The table lists the net spin moment per atom, mean nearest-neighbour distance and work function of 9 films with (100) faces, all calculated with PBE in the unnamed code.

| crystal | crystal structure | film | net moment per atom (μB) | mean nearest-neighbour distance (Å) | work function (eV) |
|---|---|---|---|---|---|
| VW2MoSi8(100) | – | 9 Å, V at the surface | 0.1 | 2.545 | 4.20 |
| GdPd2P2(100) | I4/mmm | 4.1 Å | 1.4 | 2.480 | 3.96 |
| FeNi(100) | C2/m | 12.4 Å | 1.7 | 2.480 | 4.85 |
| MnFeCo5(100) | – | 8 Å, Mn at the surface | 2.2 | 2.402 | 4.00 |
| Fe2Co5(100) | C2/m | 3.9 Å | 2.1 | 2.387 | 4.48 |
| Co2Si(100) | Pnma | 9.8 Å | 0.4 | 2.303 | 4.42 |
| Sr2NiMoO6(100) | I4/m | 8.4 Å | 0.1 | 1.990 | 4.89 |
| TiFeB2(100) | Pmn2_1 | 4.5 Å | 0.3 | 1.964 | 4.13 |
| CoCu2O3(100) | – | 8 Å, Co at the surface | 0.4 | 1.861 | 5.21 |

Here the net spin moment per atom gives no clear guide to the work function. On average, the net spin moment per atom is 1.6 μB for the 4 crystals that contain iron and 0.5 μB for the others.